## Crystals of two elements: linear thermal expansion coefficient at 300 K, Young's modulus and transverse speed of sound

This table covers 16 crystals of two elements. For each crystal it gives the linear thermal expansion coefficient at 300 K, Young's modulus and transverse speed of sound. The values come from calculations with PET-OMAD-S, run in UPET.

| crystal | linear thermal expansion at 300 K (×10⁻⁶/K) | Young's modulus (GPa) | transverse speed of sound (km/s) |
|---|---|---|---|
| SrHg (CsCl type) | 25.3 | 46.2 | 1.5 |
| Al2S3 (Cc) | 12.8 | 63.6 | 3.4 |
| Li3Al2 (R-3m) | 25.2 | 74.4 | 4.5 |
| CaSe (rock salt) | 15.1 | 79.1 | 2.9 |
| AgAu3 (Cu3Au type) | 16.0 | 80.0 | 1.3 |
| ZrHg3 (Cu3Au type) | 15.8 | 82.6 | 1.5 |
| CuAu3 (Cu3Au type) | 17.0 | 96.6 | 1.4 |
| NiTe (NiAs type) | 15.5 | 98.1 | 2.1 |
| NiCu2 (Immm) | 14.1 | 163.7 | 2.5 |
| OsSe2 (Pa-3) | 7.9 | 244.9 | 3.0 |
| TiS (WC type) | 8.7 | 262.1 | 4.9 |
| AlB2 (P6/mmm) | 11.8 | 264.6 | 5.7 |
| FeP2 (Pnnm) | 5.6 | 330.8 | 5.1 |
| AgIr3 (P4/mmm) | 7.3 | 332.8 | 2.6 |
| GaN (rock salt) | 12.0 | 384.7 | 4.6 |
| RhIr (P4/mmm) | 6.5 | 534.6 | 3.5 |

As a rule, a higher Young's modulus goes with a smaller linear thermal expansion coefficient at 300 K in this table. Compare CuAu3 with Al2S3. The Young's modulus is higher for CuAu3 (96.6 GPa against 63.6 GPa). The linear thermal expansion coefficient at 300 K is larger for CuAu3 (17.0 ×10⁻⁶/K against 12.8 ×10⁻⁶/K). This runs against the tendency. SrHg has the largest linear thermal expansion coefficient at 300 K in the table, at 25.3 ×10⁻⁶/K. FeP2 has the smallest, at 5.6 ×10⁻⁶/K.